Values: density and volume per atom of 14 crystals that contain silicon, obtained from PET-MAD-S 1.6 calculations run in UPET. The mean atomic mass is not a calculated result but follows from the formula.

| crystal | density (g/cm³) | volume per atom (Å³) | mean atomic mass (u) |
|---|---|---|---|
| Si2C (Imma) | 3.076 | 12.269 | 22.7 |
| ZnSiN2 (P-6m2) | 4.233 | 11.914 | 30.4 |
| Si3SnC4 (P-43m) | 4.468 | 11.662 | 31.4 |
| Si10SnC (Cm) | 2.957 | 19.262 | 34.3 |
| SrAl2Si2 (P-3m1) | 2.889 | 22.731 | 39.6 |
| SiGe2C (P3m1) | 4.773 | 16.123 | 46.3 |
| Ti2TaMoSi4 (Pmm2) | 6.804 | 14.795 | 60.6 |
| HfTiSi3Ge (C2) | 6.859 | 15.462 | 63.9 |
| Ni3PtSi3Ge (Pm) | 8.367 | 13.099 | 66.0 |
| HfTiSi2 (Pmn2_1) | 7.386 | 15.880 | 70.6 |
| Ga2SiTe (P3m1) | 4.767 | 25.701 | 73.8 |
| Ba3Al3SiGe2 (R32) | 4.376 | 28.094 | 74.0 |
| Hf2SiC (Pmmn) | 10.580 | 15.580 | 99.3 |
| Ta5Si3 (P6_3/mcm) | 12.951 | 15.850 | 123.6 |

The density mostly rises with the mean atomic mass: a higher mean atomic mass tends to come with a higher density. Ba3Al3SiGe2 goes against this: its mean atomic mass is higher than that of Ti2TaMoSi4 (74.0 u against 60.6 u), yet its density is lower (4.376 g/cm³ against 6.804 g/cm³). Heavier atoms, yet lower density: the atoms of Ba3Al3SiGe2 take up more room than those of Ti2TaMoSi4 (28.094 Å³ against 14.795 Å³). Of all entries, Ta5Si3 has the highest density, at 12.951 g/cm³, while SrAl2Si2 has the lowest, at 2.889 g/cm³.